Calculated net spin moment per atom, minimum optical phonon frequency and maximum zone-centre phonon frequency without LO shift of crystals of three elements

Using the unnamed code with PBEsol, I obtained the net spin moment per atom, minimum optical phonon frequency and maximum zone-centre phonon frequency without LO shift of 8 crystals of three elements, listed in the table below.

```json
[
  {"crystal": "NiAsO4", "structure": "I4_1md", "net moment per atom (μB)": 0.2, "min. optical phonon at Γ (cm⁻¹)": 88, "max. phonon at Γ, no LO shift (cm⁻¹)": 732.7},
  {"crystal": "CuSnO3", "structure": "R32", "net moment per atom (μB)": 0.2, "min. optical phonon at Γ (cm⁻¹)": 94, "max. phonon at Γ, no LO shift (cm⁻¹)": 619.3},
  {"crystal": "CrMoC2", "structure": "P4/mmm", "net moment per atom (μB)": 0.4, "min. optical phonon at Γ (cm⁻¹)": 170, "max. phonon at Γ, no LO shift (cm⁻¹)": 597.7},
  {"crystal": "Mn3AlCo4", "structure": "Im-3m", "net moment per atom (μB)": 1.5, "min. optical phonon at Γ (cm⁻¹)": 169, "max. phonon at Γ, no LO shift (cm⁻¹)": 387.2},
  {"crystal": "ZnFeO2", "structure": "P4/mmm", "net moment per atom (μB)": 1.0, "min. optical phonon at Γ (cm⁻¹)": 126, "max. phonon at Γ, no LO shift (cm⁻¹)": 369.1},
  {"crystal": "V2Zn5Al", "structure": "C222", "net moment per atom (μB)": 0.6, "min. optical phonon at Γ (cm⁻¹)": 78, "max. phonon at Γ, no LO shift (cm⁻¹)": 295.4},
  {"crystal": "MnRuGe", "structure": "P6_3/mmc", "net moment per atom (μB)": 0.9, "min. optical phonon at Γ (cm⁻¹)": -86, "max. phonon at Γ, no LO shift (cm⁻¹)": 275.8},
  {"crystal": "Mn2NiPd", "structure": "P4/mmm", "net moment per atom (μB)": 2.2, "min. optical phonon at Γ (cm⁻¹)": 132, "max. phonon at Γ, no LO shift (cm⁻¹)": 248.8}
]
```

As a rule, though with some exceptions, I find a lower maximum zone-centre phonon frequency without LO shift for crystals whose net spin moment per atom is larger. The tendency does not hold for Mn3AlCo4 and V2Zn5Al. The net spin moment per atom of Mn3AlCo4 is larger (1.5 μB, against 0.6 μB for V2Zn5Al). Its maximum zone-centre phonon frequency without LO shift is higher (387.2 cm⁻¹, against 295.4 cm⁻¹). The lowest maximum zone-centre phonon frequency without LO shift in this set is that of Mn2NiPd (248.8 cm⁻¹), and the highest is that of NiAsO4 (732.7 cm⁻¹). The phonon frequencies in this table include negative values, and these represent imaginary frequencies. I read each of them as a sign that the structure is not stable in this form.